Each row of the table is one of 11 single layers. The columns give the work function and energy above the bulk. All entries were obtained with rev-vdW-DF2 in Quantum ESPRESSO.

| crystal | work function (eV) | energy above the bulk (J/m²) |
|---|---|---|
| SiGe2 | 4.53 | 0.785 |
| VGe2As | 4.62 | 0.666 |
| VMoTe4 | 5.09 | 0.419 |
| MoTe2 | 4.69 | 0.361 |
| AgF2 | 7.33 | 0.543 |
| TaMoO4 | 7.49 | 0.320 |
| ZrHfTe2S2 | 5.19 | 0.332 |
| HfTaTe4 | 4.66 | 0.393 |
| ZrTiTe4 | 5.04 | 0.407 |
| NbWS4 | 6.07 | 0.423 |
| YCI | 4.57 | 0.267 |

- No crystal in the table exceeds the work function of TaMoO4, which is 7.49 eV. None falls below that of SiGe2, which is 4.53 eV.
- In this table, the energy above the bulk does not follow the work function in any clear way.
- The work function is almost equal for VGe2As and HfTaTe4, at 4.62 eV and 4.66 eV. The energy above the bulk is not. It is 0.666 J/m² for VGe2As and 0.393 J/m² for HfTaTe4.